## Comparing band gap and surface energy across films with (11-20) faces

To get a feel for how such data can be read, we start from a table of 7 films with (11-20) faces. Their band gap and surface energy were calculated with PBE+D3(BJ) in CP2K.

```
crystal	crystal structure	film	band gap (eV)	surface energy (J/m²)
Sr2Ag2PbAs(11-20)	P-6m2	9.4 Å	0.0	0.9
Al3CuAg(11-20)	P3m1	4.2 Å	0.0	1.2
Al2AsP(11-20)	R3m	5.9 Å	0.3	1.1
CaCd2P2(11-20)	P-3m1	8.6 Å	0.7	1.0
CdSiAs2(11-20)	R3m	4.1 Å	1.1	0.4
CaCdAsBr(11-20)	P-6m2	9.6 Å	1.5	0.2
ZnCdSeS(11-20)	R3m	4.1 Å	2.2	0.5
```

Of all the crystals listed, Al3CuAg(11-20) has the highest surface energy (1.2 J/m²) and CaCdAsBr(11-20) the lowest (0.2 J/m²). As a rule of thumb for this table, a higher surface energy mostly comes with a smaller band gap, even if not every pair of crystals follows it. We should not expect the rule to hold for every pair. For Al2AsP(11-20) and Sr2Ag2PbAs(11-20), the surface energy values are 1.1 J/m² and 0.9 J/m², so Al2AsP(11-20) has the higher one, but the band gap values are 0.3 eV and 0.0 eV, and the band gap of Al2AsP(11-20) is larger. It can also help to split the table into groups. The 4 crystals that contain cadmium have a mean surface energy of 0.5 J/m², while the rest have a mean of 1.1 J/m².